Point defects in crystals that contain platinum compared by distance to the site's neighbours and change in volume per atom

This table covers 9 point defects in crystals that contain platinum. Its columns give the distance to the site's neighbours and change in volume per atom, computed with SG4 using VASP 6.6.1.

| crystal | crystal structure | defect | mean distance to neighbours (Å) | change in volume (%) |
|---|---|---|---|---|
| In2Pt | antifluorite | 6.25% Sn | 2.9578 | 1.50 |
| V3Pt | Pm-3n | Mo-doped, cell of 32 atoms | 2.7869 | 0.61 |
| InPt7 | Fm-3m | Cd-doped, cell of 64 atoms | 2.7958 | -0.08 |
| PtS | P4_2/mmc | C-doped, cell of 32 atoms | 2.0281 | -2.77 |
| Ti2PdPt9 | P4/mmm | Cu-doped, cell of 24 atoms | 2.7075 | -0.77 |
| CuPt | R-3m | Ag-doped, cell of 32 atoms | 2.6846 | 0.33 |
| Pt2Si | P-62m | 16.7% Ni | 2.6976 | -2.87 |
| Cu3Pt | Cu3Au type | Ag-doped, cell of 32 atoms | 2.6124 | 0.37 |
| BaPt | NiAs type | 12.5% Al | 2.4599 | 3.16 |

For these crystals, the change in volume per atom and the distance to the site's neighbours show no clear link.